Crystals of three elements: computed density and volume per atom

The table summarizes the density and volume per atom computed for 16 crystals of three elements, using the SevenNet-0+D3(BJ) method as implemented in SevenNet 0.13.0. Mean atomic masses were obtained from the formulae rather than from the calculations.

| crystal | structure | density (g/cm³) | volume per atom (Å³) | mean atomic mass (u) |
|---|---|---|---|---|
| Bi3SbTe6 | Cm | 7.622 | 33.0 | 151 |
| Ga2SbAs | Pmm2 | 5.460 | 25.6 | 84 |
| Ga3InSe4 | Cm | 5.102 | 26.0 | 80 |
| AlInAs2 | P-4m2 | 4.750 | 25.5 | 73 |
| Mo4Se5S3 | Cm | 6.323 | 19.1 | 73 |
| BaHf2O5 | C2/m | 7.976 | 14.9 | 72 |
| Ga5As3P2 | R3m | 4.860 | 21.7 | 64 |
| LiAlBr4 | Cmmm | 3.952 | 24.8 | 59 |
| Zr3PbO8 | Cmmm | 6.291 | 13.4 | 51 |
| TaNbO5 | Pm | 5.939 | 14.1 | 51 |
| ZrTiS4 | P-3m1 | 3.716 | 19.9 | 45 |
| AlI3O9 | P6_3 | 5.025 | 14.0 | 42 |
| Al2SnO4 | Ama2 | 3.969 | 14.1 | 34 |
| Sc3GaO6 | R3 | 4.436 | 11.3 | 30 |
| MgSiN2 | P3m1 | 3.064 | 10.9 | 20 |
| Mg4H2O5 | P-3m1 | 3.120 | 8.7 | 16 |

The largest volume per atom is found for Bi3SbTe6 (33.0 Å³), the smallest for Mg4H2O5 (8.7 Å³). A larger volume per atom is generally accompanied by a higher mean atomic mass, although the trend is not strict. This tendency is not followed by LiAlBr4 and Mo4Se5S3. Although the volume per atom of LiAlBr4 is larger (24.8 Å³ against 19.1 Å³), its mean atomic mass of 59 u is lower than the 73 u of Mo4Se5S3. The mean volume per atom is 12.9 Å³ for the 7 members that contain oxygen and 22.9 Å³ for the remainder of the set.